Calculated basal-plane product of resistivity and mean free path, formation energy and basal-plane Drude plasma energy of crystals of space group P-3m1

Unnamed-code calculations with r2SCAN gave the basal-plane product of resistivity and mean free path, formation energy and basal-plane Drude plasma energy of the 11 crystals of space group P-3m1 tabulated below.

```
crystal	basal-plane product of resistivity and mean free path (×10⁻¹⁶ Ω m²)	formation energy (eV/atom)	basal-plane Drude plasma energy (eV)
LiTiS2	10.454	-1.65	4.4
PdPtTe4	17.235	-0.38	4.5
TiAl2Ru3	10.402	-0.81	4.8
LaAl2Ge2	13.466	-0.55	5.2
HfNb2C3	11.583	-0.86	5.5
Al3Ni2	12.348	-0.64	5.8
HfTa2C3	10.444	-0.91	6.3
Al3NiCu2	12.002	-0.38	6.8
In2Au2Pd	10.049	-0.28	7.4
AlCu2Pt	7.180	-0.17	7.4
Zr2NbN3	6.589	-1.67	8.2
```

The formation energy is highest for AlCu2Pt and lowest for Zr2NbN3, at −0.17 eV/atom and −1.67 eV/atom. The formation energy shows no clear dependence on the basal-plane Drude plasma energy in these data. The 5 crystals that contain aluminium have a mean formation energy of −0.51 eV/atom, the others one of −0.96 eV/atom.